## Point defects in crystals that contain oxygen: calculated maximum gap near the Fermi level and maximum atomic spin moment

We computed the maximum gap near the Fermi level and maximum atomic spin moment of 7 point defects in crystals that contain oxygen with PBE in the unnamed plane-wave code. The values are listed below.

```
crystal    crystal structure                                      defect  max. gap near the Fermi level (eV)  max. spin moment of an atom (μB)
LaNbO4                I4_1/a                  Ti-doped, cell of 24 atoms                                3.97                              0.14
Sc2O3                   R-3c                                      25% Pb                                2.82                              0.17
Sc3GaO6                  R-3  Sc vacancy (site 1 of 2), cell of 39 atoms                                4.01                              0.25
Ta2O5                   Cmmm                                     3.33% N                                1.32                              0.51
MgO                 wurtzite                                     6.25% N                                2.06                              0.58
Ti2CoNiO6                 R3                  Al-doped, cell of 40 atoms                                0.48                              2.31
TiMn2SnO6                 R3                  In-doped, cell of 40 atoms                                0.66                              4.04
```

The maximum atomic spin moment is largest for In-doped TiMn2SnO6 (4.04 μB) and smallest for Ti-doped LaNbO4 (0.14 μB). In most cases, a larger maximum gap near the Fermi level goes together with a smaller maximum atomic spin moment. The Sc vacancy in Sc3GaO6 is an exception to this trend: its maximum gap near the Fermi level is larger than that of Ti-doped LaNbO4 (4.01 eV against 3.97 eV), yet its maximum atomic spin moment is larger (0.25 μB against 0.14 μB).